## Crystals that contain fluorine: band gap and net spin moment per atom

Consider 10 crystals that contain fluorine. For each of them, band gap and net spin moment per atom were calculated with PBEsol, using GPAW, and the results are collected in the table. Before these calculations, all structures were relaxed with a different method, PBE.

\begin{tabular}{lrr}
\hline
crystal & band gap (eV) & net moment per atom (μB) \\
\hline
KNiF3 (cubic perovskite) & 1.2 & 0.00 \\
KNaNiF4 (I4mm) & 1.5 & 0.00 \\
CoNiF4 (Cmmm) & 0.3 & 0.17 \\
CrF2 (P4\_2/mnm) & 0.0 & 0.00 \\
ZnCo3F8 (P2/m) & 0.2 & 0.75 \\
Mn2PF (R-3m) & 0.8 & 0.00 \\
LiFeF4 (Cmmm) & 0.6 & 0.83 \\
LiFeF4 (I4\_1/amd) & 0.9 & 0.83 \\
NiF2 (rutile) & 0.5 & 0.67 \\
HfNiF6 (Fm-3m) & 1.4 & 0.25 \\
\hline
\end{tabular}

No clear connection between net spin moment per atom and band gap can be read from these values.